The table lists the volume per atom, density and formation energy of 7 crystals that contain germanium, which I calculated with PBEsol in VASP.

```
crystal               volume per atom (Å³)  density (g/cm³)  formation energy (eV/atom)
Pt8Si3Ge (I4/mmm)                   15.570             15.3                      -0.663
NiPtSiGe (Pmn2_1)                   14.113             10.4                      -0.546
Ti2TaNi2PdGe3 (Amm2)                14.202              9.3                      -0.631
ZrHfV2Si2Ge2 (Pmm2)                 15.858              7.5                      -0.368
SiGe2SnO8 (Pmmm)                     9.897              5.9                      -1.914
Ge2Sn (P-3m1)                       26.645              5.5                       0.042
SiGe2Sn (Fmm2)                      26.197              4.6                       0.151
```

As a tendency, I see a higher formation energy in the crystals whose volume per atom is larger. Pt8Si3Ge and NiPtSiGe go against this. Pt8Si3Ge has the larger volume per atom of the two (15.570 Å³ against 14.113 Å³), but its formation energy of -0.663 eV/atom is lower than the -0.546 eV/atom of NiPtSiGe. Of all entries, Ge2Sn shows the largest volume per atom, at 26.645 Å³, while the smallest volume per atom belongs to SiGe2SnO8, at 9.897 Å³. The mean volume per atom is 20.913 Å³ for the 3 crystals that contain tin and 14.936 Å³ for the remaining ones.